### Mean nearest-neighbour distance and minimum direct gap, computed for crystals that contain boron

Values of mean nearest-neighbour distance and minimum direct gap for 10 crystals that contain boron are given below. They were computed with GPAW using PBEsol.

| crystal | structure | mean nearest-neighbour distance (Å) | minimum direct gap (eV) |
|---|---|---|---|
| Al2GaBAs4 | P-42m | 2.26 | 0.936 |
| NaBBr4 | Cmcm | 2.18 | 4.395 |
| B2SbAs | P3m1 | 2.12 | 1.112 |
| NaBCl4 | Cmcm | 2.02 | 5.823 |
| B2TeS2 | I4_1md | 1.99 | 1.744 |
| BP | R-3m | 1.86 | 2.331 |
| GaBPN | P3m1 | 1.78 | 0.388 |
| Mg3B2O6 | Pnnm | 1.57 | 5.643 |
| BaTiB2O6 | R-3 | 1.57 | 2.557 |
| AlB2N3 | Cc | 1.52 | 3.395 |

In this table, mean nearest-neighbour distance does not follow minimum direct gap in any clear way. The largest value of minimum direct gap belongs to NaBCl4 (5.823 eV), the smallest to GaBPN (0.388 eV).